# Values of band gaps obtained for crystals that contain nitrogen

The following table contains the band gaps of 10 crystals that contain nitrogen. These values were obtained by calculation with PBE, run in PySCF. The mean atomic mass was determined from the chemical formula and not from the calculations.

| crystal | band gap (eV) | mean atomic mass (u) |
|---|---|---|
| Si3N4 (I-43d) | 4.0 | 20.0 |
| AlN (zinc blende) | 3.3 | 20.5 |
| YAl2GaN4 (P3m1) | 2.1 | 33.6 |
| Sc2GaInN4 (P3m1) | 1.3 | 41.3 |
| Ge5SnN8 (F-43m) | 1.4 | 42.4 |
| NbN (rock salt) | 0.0 | 53.5 |
| GeSnN2 (Ima2) | 0.8 | 54.8 |
| AlGa2InAs2N2 (P3m1) | 0.0 | 57.4 |
| EuGeN2 (P3m1) | 0.0 | 63.2 |
| GdN (rock salt) | 0.0 | 85.6 |

The table showed a tendency for the mean atomic mass to be lower in crystals where the band gap was larger. One exception was Ge5SnN8, whose band gap of 1.4 eV was larger than the 1.3 eV of Sc2GaInN4, while its mean atomic mass, 42.4 u, was higher than that of Sc2GaInN4, 41.3 u.